### A table of lattice parameter b and lattice parameter a for crystals of space group Pmc2_1 that contain tin

This table shows the lattice parameter b and lattice parameter a of 8 crystals of space group Pmc2_1 that contain tin. None of the values is measured: all were calculated in the unnamed code with PBE.

```
crystal,b (Å),a (Å)
NiPdSn2,6.367,3.90
Pt2SiSn,6.488,3.81
InCuSnO4,5.393,3.26
InAgSnO4,5.829,3.26
InAuSnO4,5.904,3.24
NaInSnO4,5.609,3.24
MgZnSnO4,5.294,3.24
LiInSnO4,5.203,3.23
```

If we compare the lattice parameter b with the lattice parameter a, we see a general tendency for a larger lattice parameter b to come with a larger lattice parameter a. We should not read too much into this tendency. For InAuSnO4 the lattice parameter b is 5.904 Å and for InCuSnO4 it is 5.393 Å, so InAuSnO4 has the larger lattice parameter b. Its lattice parameter a, however, is smaller, at 3.24 Å against 3.26 Å. Among the crystals in the table, Pt2SiSn has the largest lattice parameter b (6.488 Å), and LiInSnO4 has the smallest lattice parameter b (5.203 Å). A clear trend appears in InCuSnO4 5.393 Å, InAgSnO4 5.829 Å, InAuSnO4 5.904 Å, where only one element changes down a group: the lattice parameter b increases from each crystal to the next.